Calculated density of states near the Fermi level and work function of films that contain zirconium

Below, the density of states near the Fermi level and work function are listed for 14 films that contain zirconium. These values were obtained from calculations with PBEsol in GPAW.

```
crystal	crystal structure	film	DOS within 0.2 eV of the Fermi level (states/eV per atom)	work function (eV)
Zr2TiN3(001)	Immm	14.1 Å	0.472	2.9
Zr2SeC(11-20)	R-3m	3.5 Å	0.823	3.4
Zr2CS(11-20)	P6_3/mmc	5.1 Å	0.452	3.5
ZrHf2C3(001)	Immm	9.8 Å	0.331	3.6
ZrHfSiGe(100)	Pmn2_1	7.6 Å	0.492	3.6
Zr2HfAl3Ni3(010)	Amm2	17.7 Å	0.586	3.8
Zr2AlN(10-10)	P6_3/mmc	11.2 Å	0.667	3.9
Zr5Co2Ru3(110)	–	11 Å, Co at the surface	0.564	4.0
ZrHfC2(010)	Pmmn	7.0 Å	0.173	4.0
Zr3Ru2WSi3(010)	Amm2	17.7 Å	0.525	4.0
ZrB2(10-11)	–	13 Å, Zr at the surface	0.221	4.2
ZrGa3(100)	–	10 Å, Ga at the surface	0.597	4.3
Zr2Hf2ZnCd(110)	–	9 Å, Cd at the surface	0.934	4.3
Zr2TaB6(10-11)	–	13 Å, Ta at the surface	0.164	4.6
```

The density of states near the Fermi level is highest for Zr2Hf2ZnCd(110) (0.934 states/eV per atom) and lowest for Zr2TaB6(10-11) (0.164 states/eV per atom). Within this table, the work function gives no clear indication of the density of states near the Fermi level.